The table lists the minimum direct gaps of 11 crystals of space group I4/m, calculated with r2SCAN in GPAW. Relaxation of the crystal structures had been done with PBE before the present calculations. The mean atomic mass is not a result of the calculations but follows directly from the formula.

```
crystal,minimum direct gap (eV),mean atomic mass (u)
ZrHfPb2O6,2.7,78.01
Sr2HfSnO6,4.6,56.84
Ca2TaBiO6,2.8,56.61
Mg4ZnSe5,1.9,55.75
Sr2ZrHfO6,4.4,54.09
Sr2HfTiO6,3.1,49.76
Sr2ZrSnO6,4.5,48.12
Sr2TiSnO6,3.3,43.78
Ca2VBiO6,0.8,43.61
Li6Br3N,2.9,29.54
Mg4ZnO5,4.5,24.26
```

Between minimum direct gap and mean atomic mass, the values in the table reveal no clear connection.

Not all of the crystals considered here are known to be obtainable, since calculations of this kind cannot decide the question, and some exist only on paper.